### Minimum direct gap, lattice parameter a and effective electron mass of crystals of space group I4/mcm that contain oxygen from calculation

Below are 11 crystals of space group I4/mcm that contain oxygen. For each one, VASP 6.6.1 calculations at the r2SCAN level give the minimum direct gap, lattice parameter a and effective electron mass shown.

| crystal | minimum direct gap (eV) | a (Å) | electron mass (mₑ) |
|---|---|---|---|
| ScAlO3 | 3.188 | 5.107 | 1.17 |
| AlInO3 | 1.349 | 5.243 | 0.25 |
| AlGaO3 | 1.070 | 5.263 | 0.21 |
| TiZnO3 | 2.094 | 5.321 | 0.32 |
| CdTiO3 | 2.341 | 5.386 | 0.34 |
| GaBiO3 | 1.979 | 5.425 | 0.26 |
| GaInO3 | 0.988 | 5.430 | 0.18 |
| ZrZnO3 | 1.096 | 5.618 | 0.28 |
| ScBiO3 | 1.623 | 5.674 | 0.32 |
| CaPbO3 | 0.512 | 5.771 | 0.20 |
| SrPbO3 | 0.382 | 5.864 | 0.24 |

Of all entries, SrPbO3 shows the largest lattice parameter a (5.864 Å) and ScAlO3 the smallest (5.107 Å). Sort the table by minimum direct gap, and the lattice parameter a mostly decreases along it. CdTiO3 does not fit this tendency: its minimum direct gap is larger than that of AlInO3 (2.341 eV against 1.349 eV), yet its lattice parameter a is larger, 5.386 Å against 5.243 Å. If you average the lattice parameter a over the 3 crystals that contain aluminium, you get 5.204 Å. For the remaining crystals you get 5.561 Å.